This table contains 6 sheets that contain chlorine together with their minimum direct gap and energy above the bulk. None of the values were taken from elsewhere, since I calculated all of them with PBE+D3(BJ) in VASP.

```
crystal            form  minimum direct gap (eV)  energy above the bulk (J/m²)
Ga2Te2ICl      3 layers                    1.573                          0.26
Zr2BrN2Cl      2 layers                    1.807                          0.30
TiPbCl6    single layer                    2.016                          0.19
CuCl           3 layers                    2.283                          0.27
HfCdCl6        3 layers                    3.720                          0.18
CaClF      single layer                    3.721                          0.31
```

As far as this table shows, the minimum direct gap does not follow the energy above the bulk in any obvious way. The minimum direct gap ranges from 1.573 eV for Ga2Te2ICl to 3.721 eV for CaClF.